### Crystals with the half-Heusler structure: band gap and lattice parameter a

The band gap and lattice parameter a were calculated for 12 crystals with the half-Heusler structure. The method is revPBE. The program is GPAW 26.7.0. revPBE usually gives band gaps smaller than those measured.

\begin{tabular}{lrr}
\hline
crystal & band gap (eV) & a (Å) \\
\hline
YPtBi & 0.00 & 6.78 \\
YNiBi & 0.22 & 6.53 \\
ZrNiSn & 0.50 & 6.17 \\
HfNiSn & 0.38 & 6.15 \\
LiMgP & 1.61 & 6.06 \\
LiZnAs & 0.48 & 6.03 \\
LiZnP & 1.43 & 5.81 \\
TaNiSi & 0.00 & 5.69 \\
NbNiSi & 0.00 & 5.69 \\
NiPtSi & 0.00 & 5.64 \\
NiMoSi & 0.00 & 5.63 \\
TiNiSi & 0.74 & 5.61 \\
\hline
\end{tabular}

The lattice parameter a ranges from 5.61 Å for TiNiSi to 6.78 Å for YPtBi. The lattice parameter a varies without a clear pattern as the band gap changes.